### Overview of the work function and maximum atomic spin moment of films that contain manganese

The table below lists the work function and maximum atomic spin moment of 11 films that contain manganese, which I calculated with revPBE in SIESTA 5.4.2. All calculations used structures that had previously been relaxed with PBEsol.

```
crystal          crystal structure                     film  work function (eV)  max. spin moment of an atom (μB)
MnCoNiPd(110)                 Pmm2                    8.5 Å               4.438                             3.990
MnCrAs2(010)                     –  12 Å, Cr at the surface               3.280                             3.157
VMn2CrAs4(010)                   –   12 Å, V at the surface               2.976                             2.029
Mn2CrFeAs4(010)                  –  12 Å, Fe at the surface               3.397                             2.325
MnCdTe2(11-20)               P-3m1                    6.2 Å               4.635                             4.535
MnNi(110)                CsCl type                   12.2 Å               4.274                             3.757
Mn2CrMoAs4(010)                  –  12 Å, Mo at the surface               2.928                             2.075
Mn2CoNiP2(010)              P2_1/m                    5.1 Å               4.253                             3.280
Mn2ZnAl(110)                P4/mmm                    3.8 Å               3.985                             3.427
Mn6Fe9Pt5(111)                   –  11 Å, Mn at the surface               4.422                             3.631
CsMn2P2(101)                I4/mmm                    3.6 Å               3.530                             3.160
```

The smallest maximum atomic spin moment in this set is that of VMn2CrAs4(010) (2.029 μB), and the largest is that of MnCdTe2(11-20) (4.535 μB). There is a general tendency for the maximum atomic spin moment to be larger when the work function is larger. The tendency does not hold for VMn2CrAs4(010) and Mn2CrMoAs4(010). The work function of VMn2CrAs4(010) is larger (2.976 eV, against 2.928 eV for Mn2CrMoAs4(010)). Its maximum atomic spin moment is smaller (2.029 μB, against 2.075 μB). Of the crystals in the table, 4 contain chromium. Their mean maximum atomic spin moment is 2.397 μB, while that of the others is 3.683 μB.